Degree of spin polarisation near the Fermi level and lattice parameter a of crystals of space group Fm-3m that contain oxygen

For 9 crystals of space group Fm-3m that contain oxygen I computed the degree of spin polarisation near the Fermi level and lattice parameter a with PBEsol in Quantum ESPRESSO 7.5, and the results are collected in the table below.

```
crystal    degree of spin polarisation (%)  a (Å)
Sr2FeCoO6                               62   7.55
Sr2FeNiO6                               53   7.55
La2AlRuO6                               31   7.69
Ba2MgReO6                               44   8.04
Ba2FePbO6                               28   8.19
La2TiFeO6                               99   7.80
Ba2NbRuO6                               68   8.05
Ba2VSbO6                                99   8.08
Ba2CoMoO6                              100   8.00
```

The 5 crystals that contain barium have a mean lattice parameter a of 8.07 Å, against 7.65 Å for the rest. In this table the degree of spin polarisation near the Fermi level and the lattice parameter a show no clear relation to each other.